Table of mean nearest-neighbour distance, elastic constant C12, elastic constant C33 and Debye temperature for crystals of space group P4/mmm that contain arsenic

The table below gives the mean nearest-neighbour distance, elastic constant C12, elastic constant C33 and Debye temperature of 14 crystals of space group P4/mmm that contain arsenic, calculated with MACE-MPA-0 in MACE.

```
crystal,mean nearest-neighbour distance (Å),C12 (GPa),C33 (GPa),elastic Debye temperature (K)
K6BiAs,3.613,3.3,15,139.28
Cs2AuAsI6,3.147,13.8,14,122.56
NaAs,2.998,24.3,111,285.78
CsMg4As2P,2.805,13.2,33,230.79
RbMg4As2P,2.780,16.5,33,247.95
Li6BiAs,2.747,-10.2,43,319.94
MgZr2As3Cl,2.673,64.5,168,311.10
TiNbAsC,2.392,208.9,416,512.90
Li2PbAsN,2.308,58.4,96,271.94
Li5HfAs2N,2.245,25.1,212,431.64
Li5MoAs2N,2.226,34.8,213,418.66
Ca2CuAsO4,2.140,144.2,129,441.84
Sr2VAsO6,2.119,101.6,227,542.38
ScPb2AsO6,2.102,101.2,243,403.89
```

At 542.38 K, the Debye temperature of Sr2VAsO6 is the highest in the table. That of Cs2AuAsI6, at 122.56 K, is the lowest. There is a general tendency for the Debye temperature to be higher where the elastic constant C33 is higher. For ScPb2AsO6 and Ca2CuAsO4 the tendency is reversed. The elastic constant C33 is 243 GPa for ScPb2AsO6 and 129 GPa for Ca2CuAsO4, while the Debye temperature is 403.89 K and 441.84 K, so that the Debye temperature of ScPb2AsO6 is lower despite its higher elastic constant C33. Comparing NaAs with Li6BiAs gives a further counterexample: the elastic constant C33 is 111 GPa for NaAs and 43 GPa for Li6BiAs, whereas the Debye temperature is 285.78 K for NaAs and 319.94 K for Li6BiAs, so the Debye temperature of NaAs is lower despite its higher elastic constant C33. Of the crystals in the table, 3 contain oxygen. Their mean Debye temperature is 462.70 K, while that of the others is 299.32 K.